**Table of density of states near the Fermi level and distance to the site's neighbours for point defects in crystals that contain vanadium**

The table below lists 13 point defects in crystals that contain vanadium with their density of states near the Fermi level and distance to the site's neighbours, all calculated with PBE in Quantum ESPRESSO.

| crystal | crystal structure | defect | DOS within 0.4 eV of the Fermi level (states/eV per atom) | mean distance to neighbours (Å) |
|---|---|---|---|---|
| VAl3 | I4/mmm | Ge-doped, cell of 36 atoms | 0.310 | 2.7643 |
| VO2 | rutile | 25% Bi, +2.4% biaxial strain in the (001) plane | 0.403 | 2.2424 |
| V2B3 | Cmcm | 8.33% C | 0.439 | 1.6655 |
| NbVCN | P3m1 | 11.1% Pb | 0.483 | 2.3952 |
| Nb3VC2N2 | P-6m2 | 16.7% Bi | 0.497 | 2.8042 |
| VTl2CS | P-6m2 | 7.14% Pb | 0.521 | 2.7193 |
| Ti2V2Si7Ge | C2 | 14.3% Cu | 0.529 | 2.6328 |
| VMn | CsCl type | 12.5% Mo | 0.559 | 2.5405 |
| VSe2 | – | 4.17% Br, sheet | 0.601 | 2.6608 |
| ZrVCN | P3m1 | 11.1% P | 0.647 | 2.3986 |
| V2Mn | CdI2 type | Fe-doped, cell of 27 atoms | 0.841 | 2.6891 |
| V | bcc | Ta-doped, cell of 32 atoms | 1.617 | 2.6705 |
| ZrV2 | cubic Laves | 6.25% Ta | 1.774 | 2.6976 |

Ge-doped VAl3 sits at the low end with a density of states near the Fermi level of 0.310 states/eV per atom, and ZrV2 with 6.25% Ta at the high end with 1.774 states/eV per atom. Sorting by density of states near the Fermi level does not put the distance to the site's neighbours in any recognizable order.